### A comparison of crystals that contain phosphorus by Poisson's ratio and Young's modulus

In the table I have put together the Poisson's ratio and Young's modulus of 13 crystals that contain phosphorus. I calculated every value myself in UPET at the PET-OMat-S level.

\begin{tabular}{lrrr}
\hline
crystal & structure & Poisson's ratio & Young's modulus (GPa) \\
\hline
Ca2ZnP2 & I4/mmm & 0.3306 & 42.0 \\
RbTi2PC & P4mm & 0.3475 & 44.3 \\
In2SbP & R-3m & 0.3346 & 49.5 \\
K2PbP3 & R-3m & 0.2749 & 51.5 \\
Al2In2SbAs2P & Cmmm & 0.3600 & 54.8 \\
Pd2Sb2PBr & P2\_1 & 0.3653 & 65.8 \\
Ga3In2As4P & I-4m2 & 0.2575 & 81.3 \\
MgSiP2 & I-42d & 0.2948 & 86.0 \\
AlGa2In2P5 & Cm & 0.2580 & 100.5 \\
Al4As3P & Pm-3m & 0.2823 & 110.7 \\
Li4Zn4AsP3 & P-43m & 0.1373 & 123.7 \\
ZrHfNiP & P2\_1/m & 0.2632 & 221.7 \\
B6AsP2N3 & P31m & 0.2058 & 353.2 \\
\hline
\end{tabular}

The Poisson's ratio ranges from 0.1373 for Li4Zn4AsP3 to 0.3653 for Pd2Sb2PBr. There is a rough trend in the table. The crystals with a higher Young's modulus usually have a lower Poisson's ratio. I noticed at least one case that does not fit. With 65.8 GPa, the Young's modulus of Pd2Sb2PBr is higher than the 42.0 GPa of Ca2ZnP2, but the Poisson's ratio of Pd2Sb2PBr is higher, at 0.3653 against 0.3306. Likewise, Al4As3P has a higher Young's modulus than Ga3In2As4P (110.7 GPa and 81.3 GPa), while the Poisson's ratio I calculated for Al4As3P, 0.2823, is higher than the 0.2575 I got for Ga3In2As4P.